## Surface energy, minimum direct gap and mean nearest-neighbour distance of films that contain lead from calculation

Using Quantum ESPRESSO with PBEsol, the surface energy, minimum direct gap and mean nearest-neighbour distance were calculated for 9 films that contain lead, and the table below presents them side by side.

| crystal | crystal structure | film | surface energy (J/m²) | minimum direct gap (eV) | mean nearest-neighbour distance (Å) |
|---|---|---|---|---|---|
| BaPbO3(100) | I4/mcm | 9.0 Å | 0.8 | 0.50 | 2.22 |
| PbS(001) | rock salt | 14.7 Å | 0.3 | 0.68 | 2.83 |
| MgPbSeC(11-20) | R3m | 3.9 Å | 0.5 | 0.71 | 2.22 |
| Sn3PbO8(010) | Cmmm | 6.8 Å | 0.9 | 0.72 | 2.03 |
| PbTe(001) | rock salt | 9.6 Å | 0.3 | 0.75 | 3.13 |
| PbSe(110) | rock salt | 8.6 Å | 0.4 | 1.07 | 2.85 |
| Pb5SeS4(11-20) | R-3m | 4.2 Å | 0.3 | 1.70 | 2.70 |
| PbI2(001) | rutile | 9.5 Å | 0.2 | 2.22 | 3.01 |
| PbCl2(010) | Pnma | 9.0 Å | 0.1 | 3.48 | 2.76 |

The table suggests that the minimum direct gap runs against the surface energy, so that a higher surface energy generally goes along with a smaller minimum direct gap. Sn3PbO8(010) and PbS(001) run against this tendency. Sn3PbO8(010) has the higher surface energy (0.9 J/m² against 0.3 J/m²), while its minimum direct gap of 0.72 eV is larger than the 0.68 eV of PbS(001). Of all the crystals in the table, PbCl2(010) has the largest minimum direct gap, at 3.48 eV, whereas BaPbO3(100) has the smallest minimum direct gap, at 0.50 eV.